What follows is a table of surface energy, ionisation energy and minimum direct gap for 7 films that contain tellurium, computed with r2SCAN in GPAW.

<table>
<tr><th>crystal</th><th>crystal structure</th><th>film</th><th>surface energy (J/m²)</th><th>ionisation energy (eV)</th><th>minimum direct gap (eV)</th></tr>
<tr><td>Zn2TeSe(11-20)</td><td>P3m1</td><td>6.3 Å</td><td>0.3</td><td>5.888</td><td>2.63</td></tr>
<tr><td>MgZn2Te3(11-20)</td><td>P3m1</td><td>6.5 Å</td><td>0.3</td><td>5.622</td><td>2.48</td></tr>
<tr><td>AuTeI(001)</td><td>P2_1/c</td><td>7.1 Å</td><td>0.1</td><td>6.256</td><td>1.62</td></tr>
<tr><td>HgZnTe2(11-20)</td><td>R3m</td><td>6.7 Å</td><td>0.2</td><td>5.310</td><td>1.45</td></tr>
<tr><td>SnPbTeS(100)</td><td>Pmmn</td><td>4.4 Å</td><td>0.2</td><td>4.492</td><td>1.34</td></tr>
<tr><td>GaTlTe2(100)</td><td>I4/mcm</td><td>12.5 Å</td><td>0.2</td><td>5.600</td><td>1.01</td></tr>
<tr><td>GeTe(11-20)</td><td>R3m</td><td>8.4 Å</td><td>0.3</td><td>4.900</td><td>0.94</td></tr>
</table>

The ionisation energy is highest for AuTeI(001) (6.256 eV) and lowest for SnPbTeS(100) (4.492 eV). As a rough guide, the crystals whose minimum direct gap is larger are mostly also the ones whose ionisation energy is higher. An example that does not fit is Zn2TeSe(11-20), whose minimum direct gap of 2.63 eV is larger than the 1.62 eV of AuTeI(001), while its ionisation energy, at 5.888 eV, is lower than the 6.256 eV of AuTeI(001).